Below are calculated band gap and formation energy for 10 crystals that contain indium. The method throughout is PBEsol, and the code is CP2K. No calculation is needed for the mean atomic mass: it follows from the chemical formula.

| crystal | structure | band gap (eV) | formation energy (eV/atom) | mean atomic mass (u) |
|---|---|---|---|---|
| Sc3Al2InN6 | Cm | 0.6 | -1.396 | 32.3 |
| ScAl2InS6 | R3 | 1.9 | -1.185 | 40.6 |
| Sc3GaIn2N6 | R3 | 1.6 | -1.015 | 43.2 |
| CsInMo2O8 | P-3m1 | 4.0 | -1.970 | 47.3 |
| AlGaIn2O4 | P312 | 0.0 | -1.847 | 48.8 |
| La2TiInO6 | P4/mmm | 0.0 | -2.697 | 53.7 |
| In4AsP3 | P-4m2 | 0.2 | -0.223 | 78.4 |
| GaIn2Ag9 | P2/m | 0.0 | -0.043 | 105.8 |
| In3Sb2As | I-4m2 | 0.0 | -0.091 | 110.5 |
| RbIn6Au4 | P-6m2 | 0.0 | -0.273 | 142.0 |

On the whole, the band gap goes down as the mean atomic mass goes up. Expect some exceptions. An exception to watch for is CsInMo2O8. Its mean atomic mass of 47.3 u is above the 32.3 u of Sc3Al2InN6, and still its band gap (4.0 eV) is larger than that of Sc3Al2InN6 (0.6 eV). In4AsP3 and AlGaIn2O4 are another exception: In4AsP3 has the higher mean atomic mass (78.4 u against 48.8 u), yet its band gap is larger (0.2 eV against 0.0 eV). Band gaps calculated with PBEsol are usually smaller than measured ones.